Calculated band gap and effective electron mass of crystals that contain oxygen

The values below are calculated, not measured. They give the band gap and effective electron mass of 17 crystals that contain oxygen, from GLLB-SC runs in GPAW. Before these calculations, all structures had been relaxed with PBEsol.

<table>
<tr><th>crystal</th><th>structure</th><th>band gap (eV)</th><th>electron mass (mₑ)</th></tr>
<tr><td>TiO2</td><td>Fd-3m</td><td>5.747</td><td>1.2</td></tr>
<tr><td>ZrSi2GeO8</td><td>C2</td><td>7.915</td><td>0.8</td></tr>
<tr><td>CaO</td><td>rock salt</td><td>7.286</td><td>0.6</td></tr>
<tr><td>LiZnPO4</td><td>I-4</td><td>7.441</td><td>0.6</td></tr>
<tr><td>SrZrO3</td><td>cubic perovskite</td><td>6.474</td><td>0.6</td></tr>
<tr><td>Ta2O5</td><td>Pmmn</td><td>4.457</td><td>0.6</td></tr>
<tr><td>Ba4As2O</td><td>I4/mmm</td><td>1.905</td><td>0.3</td></tr>
<tr><td>BaCaTi2O6</td><td>P4/mmm</td><td>3.917</td><td>0.7</td></tr>
<tr><td>YScGa2O6</td><td>P2_1/c</td><td>4.614</td><td>0.5</td></tr>
<tr><td>Sr2TiSnO6</td><td>I4/m</td><td>5.340</td><td>0.7</td></tr>
<tr><td>CsO</td><td>P6_3/mmc</td><td>4.925</td><td>1.6</td></tr>
<tr><td>BaSrTi2O6</td><td>I4mm</td><td>3.880</td><td>0.8</td></tr>
<tr><td>K3NaS2O8</td><td>P-3m1</td><td>10.032</td><td>0.6</td></tr>
<tr><td>Li2Si2O5</td><td>Ccc2</td><td>9.242</td><td>0.6</td></tr>
<tr><td>BaTiO3</td><td>cubic perovskite</td><td>3.773</td><td>0.8</td></tr>
<tr><td>ZrHf3O8</td><td>Amm2</td><td>7.622</td><td>1.2</td></tr>
<tr><td>HfTiO4</td><td>Pmc2_1</td><td>5.056</td><td>1.9</td></tr>
</table>

Of all crystals here, K3NaS2O8 has the largest band gap. Its value is 10.032 eV. The smallest band gap belongs to Ba4As2O, with 1.905 eV. The band gap does not follow the effective electron mass in any clear way here.